The density and elastic constant C13 of 20 crystals of space group P6_3/mmc were calculated with PET-OMAD-S in UPET, and the results are collected in the following table. Only the mean atomic mass does not stem from the calculations, since the formula already determines it.

| crystal | mean atomic mass (u) | density (g/cm³) | C13 (GPa) |
|---|---|---|---|
| CsNa2 | 59.6 | 1.8 | 1.07 |
| Li3Sb | 35.6 | 3.1 | 1.56 |
| Li9Ge4 | 27.2 | 3.0 | 2.44 |
| Rb3As | 82.8 | 3.3 | 3.69 |
| Na3Sb | 47.7 | 2.7 | 4.66 |
| Li2CuSb | 49.8 | 4.7 | 4.84 |
| KCuP | 44.5 | 3.4 | 11.72 |
| NaLiS2 | 23.5 | 2.1 | 15.22 |
| BaTaTe3 | 140.2 | 7.6 | 22.98 |
| BaLiAs | 73.1 | 4.6 | 24.34 |
| LiCdSn | 79.4 | 6.1 | 27.00 |
| Ti2Sn | 71.5 | 6.7 | 28.42 |
| SiGe | 50.4 | 3.9 | 35.44 |
| LiLaSi | 58.0 | 4.4 | 37.81 |
| GaInS3 | 56.1 | 4.5 | 47.37 |
| TaC | 96.5 | 12.4 | 85.94 |
| Ti3SiGe2 | 52.8 | 5.2 | 105.75 |
| ScOs2 | 141.8 | 14.5 | 191.17 |
| MoN2 | 41.3 | 7.4 | 193.60 |
| AlW4C3 | 99.8 | 14.0 | 205.00 |

Of all the crystals in the table, AlW4C3 has the highest elastic constant C13, 205.00 GPa, and CsNa2 the lowest, 1.07 GPa. If we order the crystals by elastic constant C13, the density mostly increases along the list, so a higher elastic constant C13 tends to come with a higher density. A case that runs against it is GaInS3, whose elastic constant C13 of 47.37 GPa exceeds the 22.98 GPa of BaTaTe3, while its density of 4.5 g/cm³ is lower than the value for BaTaTe3, 7.6 g/cm³. We find another departure from the pattern in NaLiS2 and Rb3As. With 15.22 GPa, the elastic constant C13 of NaLiS2 is higher than the 3.69 GPa of Rb3As, and yet the density of NaLiS2, 2.1 g/cm³, is lower than that of Rb3As, 3.3 g/cm³.